Computed values of densities of states near the Fermi level across crystals of space group I4/mmm

For 11 crystals of space group I4/mmm, the densities of states near the Fermi level were calculated with PBE using SIESTA 5.4.2. The results are collected in the following table. The geometries were taken from an earlier relaxation carried out with PBEsol. The mean atomic mass is obtained from the composition and does not depend on the calculations.

| crystal | DOS within 0.2 eV of the Fermi level (states/eV per atom) | mean atomic mass (u) |
|---|---|---|
| LuNi2B2C | 0.490 | 54 |
| Co3Pd2 | 0.965 | 78 |
| BaNi2As2 | 0.749 | 81 |
| Nb4Ag | 1.089 | 96 |
| LaPd2Ge2 | 0.539 | 99 |
| LaScSb | 1.451 | 102 |
| W4N3 | 0.687 | 111 |
| Rh2IrSn | 1.185 | 129 |
| SrVBi2 | 0.474 | 139 |
| AgRe4 | 0.992 | 171 |
| Hf2Au | 0.354 | 185 |

Of the crystals in the table, LaScSb has the highest density of states near the Fermi level at 1.451 states/eV per atom, and Hf2Au the lowest at 0.354 states/eV per atom. The density of states near the Fermi level and the mean atomic mass do not appear to be related in any systematic way here.